**Films with (110) faces, with calculated mean nearest-neighbour distance, ionisation energy, electron affinity and minimum direct gap**

Below are 7 films with (110) faces. For each, the table gives mean nearest-neighbour distance, ionisation energy, electron affinity and minimum direct gap as calculated with PBE in GPAW.

<table>
<tr><th>crystal</th><th>crystal structure</th><th>film</th><th>mean nearest-neighbour distance (Å)</th><th>ionisation energy (eV)</th><th>electron affinity (eV)</th><th>minimum direct gap (eV)</th></tr>
<tr><td>PbSe(110)</td><td>rock salt</td><td>19.8 Å</td><td>2.984</td><td>4.47</td><td>4.2</td><td>0.262</td></tr>
<tr><td>GaAs(110)</td><td>zinc blende</td><td>14.2 Å</td><td>2.485</td><td>4.91</td><td>4.1</td><td>0.765</td></tr>
<tr><td>GaCuTe2(110)</td><td>I-42d</td><td>6.5 Å</td><td>2.567</td><td>4.93</td><td>4.4</td><td>0.849</td></tr>
<tr><td>ZnGeP2(110)</td><td>I-42d</td><td>7.8 Å</td><td>2.325</td><td>5.34</td><td>4.6</td><td>1.087</td></tr>
<tr><td>ZnS(110)</td><td>zinc blende</td><td>3.9 Å</td><td>2.266</td><td>6.14</td><td>3.3</td><td>2.804</td></tr>
<tr><td>LiI(110)</td><td>rock salt</td><td>8.5 Å</td><td>2.754</td><td>6.00</td><td>2.2</td><td>3.803</td></tr>
<tr><td>KCl(110)</td><td>–</td><td>9 Å, K at the surface</td><td>3.079</td><td>5.84</td><td>1.5</td><td>4.336</td></tr>
</table>

A higher ionisation energy mostly goes with a larger minimum direct gap in this table. ZnS(110) goes against this: its ionisation energy is higher than that of KCl(110) (6.14 eV against 5.84 eV), yet its minimum direct gap is smaller (2.804 eV against 4.336 eV).